For this table I ran VASP with LDA on 15 crystals that contain sulfur and took their band gaps from the output. Before these calculations I had relaxed the crystal structures with PBE. Keep in mind that the mean atomic mass is not a computed result. It is fixed by the composition.

<table>
<tr><th>crystal</th><th>structure</th><th>mean atomic mass (u)</th><th>band gap (eV)</th></tr>
<tr><td>Li2Pd3SO8</td><td>R-3m</td><td>35.2</td><td>0.000</td></tr>
<tr><td>BaSrTi2S6</td><td>P-6m2</td><td>51.3</td><td>0.000</td></tr>
<tr><td>CdHg5Se3S3</td><td>Pm</td><td>120.7</td><td>0.000</td></tr>
<tr><td>Zr3TiS8</td><td>Amm2</td><td>48.2</td><td>0.397</td></tr>
<tr><td>SnPb2SeS2</td><td>I4mm</td><td>112.7</td><td>0.594</td></tr>
<tr><td>MnCoS2</td><td>R-3m</td><td>44.5</td><td>0.000</td></tr>
<tr><td>LaYNi2S6</td><td>P4/mmm</td><td>53.8</td><td>0.000</td></tr>
<tr><td>HfSO5</td><td>Pnma</td><td>41.5</td><td>4.032</td></tr>
<tr><td>CdS</td><td>NiAs type</td><td>72.2</td><td>0.308</td></tr>
<tr><td>Al2S3</td><td>R-3c</td><td>30.0</td><td>2.295</td></tr>
<tr><td>BaSrZr2S6</td><td>P-6m2</td><td>60.0</td><td>0.000</td></tr>
<tr><td>GeSnS2</td><td>Cm</td><td>63.9</td><td>0.263</td></tr>
<tr><td>SnPb2TeS2</td><td>I4mm</td><td>120.8</td><td>0.536</td></tr>
<tr><td>V2S5</td><td>I4/mmm</td><td>37.5</td><td>0.000</td></tr>
<tr><td>WS3</td><td>P-42_1m</td><td>70.0</td><td>0.940</td></tr>
</table>

As far as I can tell, knowing the band gap of a crystal in this set tells you little about its mean atomic mass.

The band gaps here are from LDA, which usually gives smaller values than measurements.